The table lists the maximum zone-centre phonon frequency without LO shift, band gap and Debye temperature of 18 crystals of space group P3m1. All values were calculated with PBE in VASP 6.6.1.

```
crystal     max. phonon at Γ, no LO shift (cm⁻¹)  band gap (eV)  elastic Debye temperature (K)
Ge2SnTeSe2                                179.00          0.411                         217.34
ZnCd2Te2Se                                199.54          0.368                         181.35
CuAgCl2                                   237.41          0.328                         142.87
Cd2Hg2SeS3                                271.04          0.000                         176.99
ZnHgS2                                    307.09          0.374                         224.20
ZnCd2S3                                   311.17          1.161                         247.43
Mg6TeSe5                                  317.30          1.566                         235.41
Mg2PCl                                    339.12          1.777                         311.38
Al3As2P                                   418.02          1.418                         424.22
Al3SbP2                                   423.68          0.337                         408.50
BeCd2Te2Se                                495.61          0.515                         192.82
YInN2                                     515.02          0.584                         338.01
ZrHfGeO6                                  578.74          2.050                         471.55
ZnBeCdS3                                  582.03          1.752                         328.14
Ga2CO                                     633.36          0.000                         464.49
YGaO3                                     666.17          1.105                         398.72
Al3SbPN                                   676.75          0.000                         321.90
GaBP2                                     695.57          0.374                         601.95
```

Crystals with a higher Debye temperature mostly have a higher maximum zone-centre phonon frequency without LO shift as well. An exception is Al3As2P. Its Debye temperature of 424.22 K is higher than the 321.90 K of Al3SbPN. Its maximum zone-centre phonon frequency without LO shift of 418.02 cm⁻¹ is lower than the 676.75 cm⁻¹ of Al3SbPN.